**Crystals of four elements, calculated Poisson's ratio, bulk modulus and formation energy**

Below are Poisson's ratio, bulk modulus and formation energy of 9 crystals of four elements. All values were calculated in SIESTA with optB88-vdW.

| crystal | Poisson's ratio | bulk modulus (GPa) | formation energy (eV/atom) |
|---|---|---|---|
| Rb2ZnNiCl6 (P-3m1) | 0.3508 | 23.43 | -1.72 |
| NbAlPb2O6 (Fm-3m) | 0.2761 | 172.28 | -2.57 |
| CaCdPF (P4/nmm) | 0.2981 | 63.18 | -1.96 |
| LiMgAgSn (F-43m) | 0.3852 | 53.94 | -0.25 |
| Li2PbAsN (P4/mmm) | 0.3026 | 57.93 | -0.21 |
| Ba2TiPbO6 (Fm-3m) | 0.2367 | 130.69 | -2.75 |
| CdPbPF (P4/nmm) | 0.3452 | 57.00 | -0.95 |
| Ba2ZrPbO6 (Fm-3m) | 0.2506 | 132.71 | -2.94 |
| Mg4SiSnO8 (F-43m) | 0.2725 | 149.13 | -2.82 |

Where the formation energy is higher, the Poisson's ratio is mostly higher as well. The trend does not hold for Li2PbAsN and Rb2ZnNiCl6. Li2PbAsN has the higher formation energy, -0.21 eV/atom against -1.72 eV/atom, but its Poisson's ratio is lower, 0.3026 against 0.3508.